Let's start with the table. It holds the mean nearest-neighbour distance, product of resistivity and mean free path and Drude plasma energy of 11 crystals of space group Cmmm that contain tungsten, all computed with r2SCAN in the unnamed code.

```
crystal    mean nearest-neighbour distance (Å)  resistivity × mean free path (×10⁻¹⁶ Ω m²)  Drude plasma energy (eV)
TiW                                      2.737                                       5.245                     6.843
VW                                       2.631                                       5.945                     7.162
TaW                                      2.774                                       6.392                     7.774
NbW                                      2.786                                       6.798                     8.060
WMo                                      2.729                                       7.449                     7.931
AgW3                                     2.723                                       8.765                     6.034
TaW3                                     2.738                                      10.473                     6.562
TaWSi2Ge2                                2.667                                      17.992                     4.456
NbWSi2Ge2                                2.669                                      18.228                     4.252
WMoSi4                                   2.585                                      55.113                     2.511
WMoSi2Ge2                                2.620                                      58.116                     2.388
```

As a rough pattern, crystals with a larger mean nearest-neighbour distance also tend to have a higher Drude plasma energy, though not every pair follows it. Not every pair fits. For AgW3 the mean nearest-neighbour distance is 2.723 Å and for VW it is 2.631 Å, so AgW3 is ahead there. Its Drude plasma energy, however, is lower: 6.034 eV for AgW3, 7.162 eV for VW.